**Table of defect formation energy and gap between filled and empty levels for point defects in crystals that contain nitrogen**

For 10 point defects in crystals that contain nitrogen, the defect formation energy and gap between filled and empty levels were calculated with PBEsol using Quantum ESPRESSO 7.5, and the results are given below.

| crystal | crystal structure | defect | defect formation energy (eV) | gap between filled and empty levels (eV) |
|---|---|---|---|---|
| Ga3In2N5 | R3m | Ga-on-In antisite (site 2 of 2), cell of 30 atoms | -1.432 | 0.317 |
| Sc4InN5 | C2/m | Sc vacancy (site 2 of 2), cell of 29 atoms | 9.463 | 0.000 |
| Si3Ge3N8 | P-6 | Ge interstitial, cell of 29 atoms | 4.905 | 0.156 |
| Ge2SiN4 | Pm | N vacancy (site 6 of 8), cell of 27 atoms | 2.624 | 0.000 |
| AlGaInN3 | P3m1 | Al interstitial, cell of 37 atoms | 2.237 | 0.000 |
| Al2GaIn3N6 | P3m1 | Al-on-In antisite (site 3 of 3), cell of 36 atoms | -3.213 | 0.707 |
| Mg2SiSnN4 | I-4 | Sn interstitial, cell of 33 atoms | 7.754 | 0.380 |
| AlBN2 | P3m1 | B-on-N antisite (next to 1 Al and 3 B), cell of 36 atoms | 4.956 | 0.694 |
| ZnSiN2 | R3m | N vacancy (next to 3 Si and 1 Zn), −1.2% biaxial strain in the (0001) plane, cell of 27 atoms | 5.025 | 0.000 |
| Sc2GaN3 | P-3m1 | N vacancy (next to 3 Ga and 3 Sc), −0.5% biaxial strain in the (0001) plane, cell of 23 atoms | 2.748 | 0.000 |

A similar defect formation energy does not imply a similar gap between filled and empty levels, as seen for the B-on-N antisite in AlBN2 (4.956 eV, 0.694 eV) and the N vacancy in ZnSiN2 (5.025 eV, 0.000 eV). No clear relation between the defect formation energy and the gap between filled and empty levels is seen in this table. When the table is divided into the 3 crystals that contain aluminium and the rest, mean values of the gap between filled and empty levels of 0.467 eV and 0.122 eV are found.

Neutral defects are considered, with energies referenced to the pure elements for the atoms exchanged.